**Effective electron mass, band gap and effective hole mass computed for crystals of three elements**

We collect here the effective electron mass, band gap and effective hole mass of 6 crystals of three elements. Each value was computed with RPBE+D3 using VASP 6.6.1. The geometries used here come from an earlier relaxation with PBE+D3(BJ).

| crystal | structure | electron mass (mₑ) | band gap (eV) | hole mass (mₑ) |
|---|---|---|---|---|
| Si2SeS3 | Cm | 0.86 | 2.4 | 1.6 |
| Si2Se3S | Cm | 0.67 | 1.8 | 1.4 |
| MgSn3O4 | Amm2 | 0.31 | 0.9 | 0.9 |
| SiGe2P3 | Cm | 0.28 | 0.3 | 0.3 |
| HgIBr | P-4m2 | 0.21 | 1.0 | 0.6 |
| In2Cd2O5 | P-3m1 | 0.17 | 0.5 | 1.7 |

Of the crystals listed, Si2SeS3 has the largest band gap, at 2.4 eV. The smallest band gap belongs to SiGe2P3, at 0.3 eV. Crystals with a larger effective electron mass tend to have a larger band gap.

A counterexample is found in MgSn3O4 and HgIBr. With 0.31 mₑ against 0.21 mₑ, MgSn3O4 has the larger effective electron mass. With 0.9 eV against 1.0 eV, its band gap is still smaller than that of HgIBr. Crystals that contain silicon number 3 in this table. Their mean band gap is 1.5 eV, compared with 0.8 eV for the others.